**Calculated outward shift of the neighbours and maximum shift of a host atom of nitrogen vacancies**

The table gives the outward shift of the neighbours and maximum shift of a host atom of 10 nitrogen vacancies, all of which I computed at the PBE level using Quantum ESPRESSO.

```
crystal	crystal structure	defect	mean outward shift of neighbours (Å)	max. shift of a host atom (Å)
NbWCN	Pmm2	N vacancy, cell of 31 atoms	0.0	0.03
TaNb4CN4	P3m1	N vacancy (site 2 of 4), cell of 39 atoms	0.0	0.02
InN	zinc blende	N vacancy, cell of 31 atoms	0.0	0.03
VMoN2	P-3m1	N vacancy, cell of 35 atoms	0.0	0.09
CrN	I4/mmm	N vacancy, cell of 31 atoms	0.0	0.02
In2SN	R-3m	N vacancy, cell of 27 atoms	-0.1	0.21
GaN	zinc blende	N vacancy, cell of 31 atoms	0.0	0.04
Y2Sc2AlN5	Cm	N vacancy (next to 1 Al), cell of 29 atoms	0.1	0.10
ScN	I4/mmm	N vacancy, −3% biaxial strain in the (001) plane, cell of 31 atoms	0.1	0.09
Al5GaIn2N8	P3m1	N vacancy (site 7 of 8), cell of 47 atoms	0.0	0.08
```

The mean maximum shift of a host atom is 0.11 Å for the 3 crystals that contain indium and 0.06 Å for those that do not. Within this table, the outward shift of the neighbours and the maximum shift of a host atom appear to be unrelated.